Calculated band gaps of crystals that contain oxygen

We report the band gaps of 10 crystals that contain oxygen, calculated at the LDA level with Elk 10.4.9. Mean atomic masses are taken from the chemical formulas rather than from the calculations.

\begin{tabular}{lrrr}
\hline
crystal & structure & mean atomic mass (u) & band gap (eV) \\
\hline
Rb2Sn2O3 & R-3m & 65.2 & 0.78 \\
La2O3 & P-3m1 & 65.2 & 3.73 \\
CdO & zinc blende & 64.2 & 0.00 \\
RbKSn2O3 & R-3m & 58.6 & 0.85 \\
K2Sn2O3 & R-3m & 51.9 & 0.81 \\
Ba2ZrTiO6 & Fm-3m & 51.0 & 2.38 \\
Cu2O & Pn-3m & 47.7 & 0.68 \\
ZnO & zinc blende & 40.7 & 0.70 \\
NiO & zinc blende & 37.3 & 0.00 \\
K2O & antifluorite & 31.4 & 2.01 \\
\hline
\end{tabular}

For La2O3 and CdO, the mean atomic mass is almost the same (65.2 u and 64.2 u), while the band gap differs markedly (3.73 eV and 0.00 eV). Here the mean atomic mass and the band gap appear largely unrelated.